Calculations with PBE in CP2K gave the surface energy and work function of the 11 films with (111) faces listed here.

```
crystal     crystal structure    film  surface energy (J/m²)  work function (eV)
TaRu3(111)         Cu3Au type   6.7 Å                    2.4                4.88
PdSe2(111)               Pa-3  11.0 Å                    0.6                5.44
Ru(111)                   fcc   6.6 Å                    2.3                5.16
MgIn3(111)         Cu3Au type  10.7 Å                    0.3                3.86
La3Ga(111)         Cu3Au type   5.7 Å                    0.7                3.01
CoSi2(111)           fluorite  18.6 Å                    1.5                5.10
Pd3Sn(111)         Cu3Au type   9.3 Å                    1.1                4.65
Pt(111)                   fcc   9.2 Å                    1.5                5.73
Ti(111)                   fcc  14.2 Å                    1.8                4.53
Pd(111)                   fcc  15.9 Å                    1.3                5.23
Rh(111)                   fcc   6.6 Å                    2.0                4.80
```

The calculated work function was largest for Pt(111) (5.73 eV) and smallest for La3Ga(111) (3.01 eV). The work function showed no clear dependence on surface energy across the table.